## Densities of crystals that contain chromium

The table lists the densities of 6 crystals that contain chromium, calculated with PBE in the unnamed code. The mean atomic mass needs no calculation beyond the formula.

```
crystal         structure  mean atomic mass (u)  density (g/cm³)
CrC5                F-43m                  18.7             2.60
CrGe            rock salt                  62.3             6.56
TaCrS3   cubic perovskite                  65.8             4.97
CrCd2              P6/mmm                  92.3             7.68
Cr2Re         cubic Laves                  96.7            12.74
CrOs3          Cu3Au type                 155.7            18.76
```

The mean atomic mass mostly rises with the density: a higher density tends to mean a higher mean atomic mass. One exception is CrGe. Its density is higher than that of TaCrS3, 6.56 g/cm³ against 4.97 g/cm³, but its mean atomic mass is lower, 62.3 u against 65.8 u. TaCrS3 has heavier atoms than CrGe and is still less dense. Each atom of TaCrS3 occupies 22.0 Å³, each atom of CrGe only 15.8 Å³, and this difference in volume decides the density. CrOs3 has the highest density, 18.76 g/cm³, and CrC5 the lowest, 2.60 g/cm³.

PBE usually gives volumes slightly larger than measured, and so densities slightly too low.